Calculated change in volume per atom, substitution energy and distance to the site's neighbours of iodine-doped crystals

Calculations with PET-OMat-S in UPET supply the change in volume per atom, substitution energy and distance to the site's neighbours of 12 iodine-doped crystals, and these values make up the table below.

| crystal | crystal structure | defect | change in volume (%) | substitution energy (eV) | mean distance to neighbours (Å) |
|---|---|---|---|---|---|
| BeSe | zinc blende | I-doped, cell of 54 atoms | 1.164 | 1.872 | 2.511 |
| ZnS | R3m | I-doped, cell of 30 atoms | 3.098 | 1.741 | 2.777 |
| Mg2SeS | P-4m2 | I-doped, cell of 32 atoms | 2.024 | 1.451 | 2.902 |
| Al2S3 | Cc | I-doped, cell of 30 atoms | 1.878 | 1.309 | 2.625 |
| Zn4TeS3 | P-43m | I-doped, cell of 32 atoms | 0.620 | 0.630 | 2.763 |
| LiPSe2 | Cc | I-doped, +2.4% biaxial strain in the (100) plane, cell of 32 atoms | 0.032 | 0.610 | 2.937 |
| Mg2Cd3Se5 | I-4m2 | I-doped, cell of 50 atoms | 1.317 | 0.503 | 3.040 |
| Cd4TeSe3 | P3m1 | I-doped, +2.4% biaxial strain in the (0001) plane, cell of 32 atoms | 1.402 | 0.337 | 3.093 |
| Cd2TeSe | P-4m2 | I-doped, cell of 32 atoms | 2.449 | 0.279 | 3.141 |
| Ga2TeSO | Imm2 | I-doped, cell of 30 atoms | 1.473 | 0.233 | 2.703 |
| AgSbTeSe | P3m1 | I-doped, −2% biaxial strain in the (0001) plane, cell of 36 atoms | 1.859 | 0.147 | 3.223 |
| CdPbTe2 | R-3m | I-doped, cell of 28 atoms | 1.167 | -0.504 | 3.381 |

Among these crystals, I-doped BeSe has the highest substitution energy and I-doped CdPbTe2 the lowest. The substitution energy and the distance to the site's neighbours tend to move in opposite directions: where the substitution energy is higher, the distance to the site's neighbours is mostly smaller. One exception is I-doped LiPSe2. Its substitution energy of 0.610 eV exceeds the 0.233 eV of I-doped Ga2TeSO, while its distance to the site's neighbours, at 2.937 Å, is larger than that of I-doped Ga2TeSO, at 2.703 Å. The mean substitution energy is 0.187 eV among the 6 crystals that contain tellurium and 1.248 eV among the rest.